Ionisation energy, band gap and electron affinity computed for a set of films that contain tin

This table gives computed ionisation energy, band gap and electron affinity for 16 films that contain tin. The calculations used PBEsol as implemented in SIESTA.

\begin{tabular}{lrrrrr}
\hline
crystal & crystal structure & film & ionisation energy (eV) & band gap (eV) & electron affinity (eV) \\
\hline
HfSnO4(010) & Cmmm & 10.2 Å & 6.91 & 1.19 & 5.72 \\
Rb2SnCl6(111) & Fm-3m & 5.8 Å & 6.84 & 2.56 & 4.28 \\
Cs2SnBrCl5(100) & I4mm & 14.8 Å & 6.76 & 2.26 & 4.50 \\
SiSnSeO3(010) & – & 9 Å, Se at the surface & 5.51 & 0.67 & 4.84 \\
Cs2SnI4Br2(110) & Imm2 & 13.2 Å & 5.47 & 0.48 & 4.99 \\
Hf3Sn2O10(100) & – & 9 Å, Sn at the surface & 5.41 & 0.32 & 5.10 \\
MgSnSb2(11-20) & R3m & 4.6 Å & 5.03 & 0.90 & 4.13 \\
Si2GeSn(11-20) & R3m & 4.1 Å, H-capped & 4.96 & 2.10 & 2.86 \\
SiGe2Sn(110) & I-42d & 6.2 Å, H-capped & 4.63 & 1.40 & 3.23 \\
Si2Ge3Sn(100) & I-4m2 & 4.0 Å, H-capped & 4.61 & 1.49 & 3.12 \\
GeSn(11-20) & P3m1 & 6.5 Å, H-capped & 4.55 & 0.98 & 3.57 \\
Ge3Sn2Te3S2(010) & Cm & 6.2 Å & 4.53 & 0.38 & 4.15 \\
SnC(110) & zinc blende & 10.8 Å, H-capped & 4.43 & 1.75 & 2.68 \\
Ge2SnTe3(010) & Cm & 4.2 Å & 4.37 & 0.51 & 3.85 \\
MgSnO2(010) & P2\_1/m & 5.3 Å & 4.34 & 1.46 & 2.88 \\
Li2SnN2(11-20) & P-3m1 & 6.5 Å & 4.23 & 0.79 & 3.45 \\
\hline
\end{tabular}

Among these crystals, the ionisation energy is highest for HfSnO4(010) (6.91 eV). It is lowest for Li2SnN2(11-20) (4.23 eV). A larger electron affinity usually goes with a higher ionisation energy in this set. Compare Ge2SnTe3(010) with Si2GeSn(11-20). The electron affinity is larger for Ge2SnTe3(010) (3.85 eV against 2.86 eV). The ionisation energy is lower for Ge2SnTe3(010) (4.37 eV against 4.96 eV).